### Table of density, band gap and mean nearest-neighbour distance for crystals of space group Pmmn

This table gives density, band gap and mean nearest-neighbour distance for 7 crystals of space group Pmmn. Calculations done in Quantum ESPRESSO at the LDA level. Mean atomic mass here is a formula value, not an output of the runs.

| crystal | density (g/cm³) | band gap (eV) | mean atomic mass (u) | mean nearest-neighbour distance (Å) |
|---|---|---|---|---|
| AlNi | 6.2 | 0.0 | 42.84 | 2.4355 |
| ZrTiSi4 | 4.7 | 0.0 | 41.91 | 2.5082 |
| ZrGeO4 | 6.2 | 1.3 | 37.98 | 1.9374 |
| ZrTiO4 | 5.6 | 2.2 | 33.85 | 1.9750 |
| ZrSiO4 | 5.2 | 2.5 | 30.55 | 1.8657 |
| V2O5 | 3.7 | 1.3 | 25.98 | 1.6853 |
| KNO3 | 2.8 | 3.0 | 20.22 | 1.5396 |

Mean nearest-neighbour distance runs from 1.5396 Å for KNO3 up to 2.5082 Å for ZrTiSi4. Trend: larger mean nearest-neighbour distance, higher mean atomic mass. It holds for most rows, not all. One case that does not fit: ZrTiSi4 against AlNi. The mean nearest-neighbour distance of ZrTiSi4 is larger (2.5082 Å against 2.4355 Å). Its mean atomic mass is lower (41.91 u against 42.84 u).